**A table of volume per atom and density for crystals of space group Imm2 that contain phosphorus**

Using UPET with PET-OMat-S+D3(BJ), the volume per atom and density were calculated for 8 crystals of space group Imm2 that contain phosphorus, and the table below gives the values. Derived from the formula alone, the mean atomic mass is not a calculated result.

```
crystal,volume per atom (Å³),mean atomic mass (u),density (g/cm³)
Ga3As2P,22.0,65.0,4.91
AlGa2In2P5,22.2,55.1,4.12
Al2InAsP2,22.6,50.9,3.74
AlGa2P3,20.2,43.2,3.55
In2B3PN4,10.4,34.9,5.59
Al4GaP5,20.2,33.3,2.73
Ga2B3PN4,9.0,25.9,4.76
Al2B3PN4,8.7,17.3,3.32
```

- On the whole, a higher mean atomic mass goes with a larger volume per atom in this table.
- Ga3As2P and Al2InAsP2 run against this tendency: the mean atomic mass of Ga3As2P is higher (65.0 u against 50.9 u), yet its volume per atom is smaller (22.0 Å³ against 22.6 Å³).
- Averaged over the 3 crystals that contain boron, the volume per atom is 9.4 Å³. For the remaining crystals the mean is 21.4 Å³.